Each row of the table belongs to one of 9 crystals that contain rubidium and shows its degree of spin polarisation near the Fermi level and mean nearest-neighbour distance, as VASP 6.6.1 calculates them with PBE.

| crystal | structure | degree of spin polarisation (%) | mean nearest-neighbour distance (Å) |
|---|---|---|---|
| Rb4VS4 | P-43m | 100 | 2.733 |
| Rb2MoCl6 | Fm-3m | 100 | 2.669 |
| RbTiSeO | Pmm2 | 98 | 2.309 |
| RbScFeN2 | P-4m2 | 49 | 2.289 |
| RbGaCuN2 | P-4m2 | 11 | 2.243 |
| RbAlCuN2 | P-4m2 | 29 | 2.200 |
| RbMnCuN2 | P-4m2 | 87 | 2.191 |
| RbVCuN2 | P-4m2 | 74 | 2.190 |
| RbLaRu2O6 | P4/mmm | 11 | 2.129 |

A similar mean nearest-neighbour distance, 2.309 Å for RbTiSeO and 2.289 Å for RbScFeN2, does not bring a similar degree of spin polarisation near the Fermi level. The values are 98 % and 49 %. As a rule, the degree of spin polarisation near the Fermi level is higher where the mean nearest-neighbour distance is larger. Compare RbGaCuN2 with RbVCuN2: the mean nearest-neighbour distance is 2.243 Å for RbGaCuN2 and 2.190 Å for RbVCuN2, while the degree of spin polarisation near the Fermi level is 11 % and 74 %. So the crystal with the larger mean nearest-neighbour distance here has the lower degree of spin polarisation near the Fermi level.